Computed volumes per atom of crystals of three elements

In Quantum ESPRESSO 7.5, we ran PBEsol calculations on 6 crystals of three elements. The table holds the resulting volumes per atom. Keep in mind that the mean atomic mass is given by the formula. It is not an output of the calculations.

```json
[
  {"crystal": "LiCo2Ge (Heusler)", "mean atomic mass (u)": 49.4, "volume per atom (Å³)": 10.505},
  {"crystal": "Nb3CN2 (C2/m)", "mean atomic mass (u)": 53.1, "volume per atom (Å³)": 10.708},
  {"crystal": "Cr3FeSi4 (R3)", "mean atomic mass (u)": 40.5, "volume per atom (Å³)": 11.545},
  {"crystal": "LaFe2P2 (I4/mmm)", "mean atomic mass (u)": 62.5, "volume per atom (Å³)": 15.274},
  {"crystal": "B2SbAs (Pm)", "mean atomic mass (u)": 54.6, "volume per atom (Å³)": 15.732},
  {"crystal": "Cd2HgTe3 (Pm)", "mean atomic mass (u)": 134.7, "volume per atom (Å³)": 34.489}
]
```

- With 34.489 Å³, the volume per atom of Cd2HgTe3 is the largest in this table. The volume per atom of LiCo2Ge, 10.505 Å³, is the smallest.
- In most cases, the crystals whose mean atomic mass is higher are also those whose volume per atom is larger.
- LiCo2Ge and Cr3FeSi4 go against this tendency. The mean atomic mass is 49.4 u for LiCo2Ge and 40.5 u for Cr3FeSi4, so it is higher for LiCo2Ge, but the volume per atom of LiCo2Ge is smaller: 10.505 Å³ compared with 11.545 Å³.